**The substitution energy and distance to the site's neighbours of silicon-doped crystals that contain nitrogen**

I ran PBE calculations in VASP 6.6.1 for 6 silicon-doped crystals that contain nitrogen, and the table below gives the substitution energy and distance to the site's neighbours that came out of them.

```
crystal    crystal structure                      defect  substitution energy (eV)  mean distance to neighbours (Å)
Ge3N4                 P6_3/m  Si-doped, cell of 28 atoms                     -2.39                             1.76
AlGaIn2N4                I-4  Si-doped, cell of 32 atoms                     -0.96                             1.80
B2PN                      Cm  Si-doped, cell of 32 atoms                      1.88                             1.98
Ga4PN3                  P3m1  Si-doped, cell of 32 atoms                      1.14                             2.32
NbN                   I4_1md  Si-doped, cell of 36 atoms                      4.83                             2.38
In3SbAsN                P3m1  Si-doped, cell of 24 atoms                      1.22                             2.55
```

The distance to the site's neighbours ranges from 1.76 Å for Si-doped Ge3N4 up to 2.55 Å for Si-doped In3SbAsN. The distance to the site's neighbours and the substitution energy broadly go together here, so that a larger distance to the site's neighbours usually comes with a higher substitution energy. Si-doped Ga4PN3 and Si-doped B2PN go against the trend. With a distance to the site's neighbours of 2.32 Å, Si-doped Ga4PN3 lies above Si-doped B2PN at 1.98 Å, while its substitution energy is lower, at 1.14 eV against 1.88 eV.

These are neutral defects, and their energies assume the atoms are exchanged with the pure elements.